Gap between filled and empty levels and maximum atomic spin moment in point defects in crystals that contain oxygen

With B3LYP in the unnamed plane-wave code, we calculate the gap between filled and empty levels and maximum atomic spin moment of 9 point defects in crystals that contain oxygen and list them below. The calculations start from crystal structures that PBE has already relaxed.

| crystal | crystal structure | defect | gap between filled and empty levels (eV) | max. spin moment of an atom (μB) |
|---|---|---|---|---|
| MgCoO2 | Pmn2_1 | Co-on-Mg antisite, cell of 32 atoms | 3.07 | 2.49 |
| La2AlFeO6 | R-3 | Al vacancy, cell of 39 atoms | 2.72 | 1.68 |
| Ba2CaMoO6 | I4/m | Mo vacancy, cell of 39 atoms | 1.78 | 0.93 |
| HfTiO4 | Cm | Hf vacancy (site 2 of 2), cell of 35 atoms | 1.09 | 0.71 |
| NbVZnCdO7 | P1 | Al-doped, cell of 44 atoms | 2.55 | 0.70 |
| Ga3InO6 | R3 | In vacancy, cell of 39 atoms | 1.29 | 0.61 |
| Zn2SnO4 | spinel | 12.5% N | 0.00 | 0.57 |
| MgZn2O3 | P3m1 | Au-doped, cell of 36 atoms | 0.00 | 0.35 |
| Mg2SiGeO6 | R3 | Al-doped, cell of 40 atoms | 0.00 | 0.08 |

Crystals with a larger maximum atomic spin moment mostly have a larger gap between filled and empty levels as well. Compare the Mo vacancy in Ba2CaMoO6 and Al-doped NbVZnCdO7. The maximum atomic spin moment of the Mo vacancy in Ba2CaMoO6 is larger, 0.93 μB against 0.70 μB, but its gap between filled and empty levels is smaller: 1.78 eV against 2.55 eV.

Of all entries, the Co-on-Mg antisite in MgCoO2 shows the largest maximum atomic spin moment (2.49 μB), while Al-doped Mg2SiGeO6 shows the smallest maximum atomic spin moment (0.08 μB). For the Hf vacancy in HfTiO4 and Al-doped NbVZnCdO7, the maximum atomic spin moment is almost equal at 0.71 μB and 0.70 μB, whereas the gap between filled and empty levels comes to 1.09 eV and 2.55 eV.